Table of mean nearest-neighbour distance and net spin moment per atom for crystals that contain manganese

Below are 15 crystals that contain manganese with their mean nearest-neighbour distance and net spin moment per atom. Each value was calculated in VASP with PBE.

| crystal | mean nearest-neighbour distance (Å) | net moment per atom (μB) |
|---|---|---|
| La2MnFeSn2 (P-4m2) | 2.899 | 1.0 |
| GdMn2Sb2 (P-3m1) | 2.806 | 3.0 |
| MnFe3Pd4 (I4/mmm) | 2.695 | 1.7 |
| MnInCu2 (Heusler) | 2.688 | 0.9 |
| SrMnSi2 (I4/mmm) | 2.660 | 0.5 |
| Mn2SeS (R-3m) | 2.595 | 0.0 |
| ZrMn4Al8 (I4/mmm) | 2.556 | 0.0 |
| MnCoNi4Pt2 (Pmm2) | 2.528 | 1.1 |
| NdMn6Si5Ge (P6mm) | 2.468 | 1.0 |
| MnCdS2 (P3m1) | 2.458 | 1.2 |
| Mn4RhIr3Si4 (Pm) | 2.441 | 1.2 |
| Mn3Fe2 (I4/mmm) | 2.419 | 1.4 |
| MnSi (zinc blende) | 2.346 | 1.3 |
| Sr2ZrMnO6 (P4/mmm) | 2.120 | 0.3 |
| BaCaMn2O6 (P4/mmm) | 2.085 | 0.6 |

Knowing the mean nearest-neighbour distance of a crystal here does not help predict its net spin moment per atom.

Some of these crystals exist only on paper. The calculations do not show which ones can be made.